Computed mean nearest-neighbour distance and band gap for sheets that contain indium

For 7 sheets that contain indium, mean nearest-neighbour distance and band gap were calculated with PBEsol, using GPAW. The results are tabulated below.

```
crystal     mean nearest-neighbour distance (Å)  band gap (eV)
ZnIn2O4                                  2.0359           0.00
AlInS2                                   2.4178           1.91
In6Te3SeS2                               2.6391           1.44
In2GeTe2S2                               2.7066           0.00
In2SbCl                                  2.8283           0.96
In2SbBr                                  2.9139           1.09
In2SbI                                   2.9528           1.08
```

Within these crystals, band gap says little about mean nearest-neighbour distance.